The table below lists the volume per atom, density and effective hole mass of 6 crystals that contain antimony, which I calculated with PBE in VASP. Keep in mind that some of these crystals exist only on paper, and calculations like these do not show which of them can be made.

\begin{tabular}{lrrrr}
\hline
crystal & structure & volume per atom (Å³) & density (g/cm³) & hole mass (mₑ) \\
\hline
Li3SbTe4O12 & P1 & 14.788 & 4.74 & 2.230 \\
Ta3SbN4O4 & Cm & 13.888 & 7.82 & 1.141 \\
TaFeSb & half-Heusler & 17.582 & 11.29 & 0.959 \\
Tl3SbTe3 & R3m & 37.800 & 7.01 & 0.779 \\
InTl2SbS4 & I-42m & 30.224 & 5.31 & 0.602 \\
Al7Sb4P3 & Imm2 & 25.859 & 3.53 & 0.248 \\
\hline
\end{tabular}

Where the volume per atom is larger, the effective hole mass is mostly smaller. I would point to Tl3SbTe3 and Al7Sb4P3 as a case that goes against this. Although Tl3SbTe3 has the larger volume per atom (37.800 Å³, compared with 25.859 Å³), its effective hole mass (0.779 mₑ) is larger than that of Al7Sb4P3 (0.248 mₑ). At one end of the range in volume per atom stands Tl3SbTe3 with 37.800 Å³, at the other Ta3SbN4O4 with 13.888 Å³.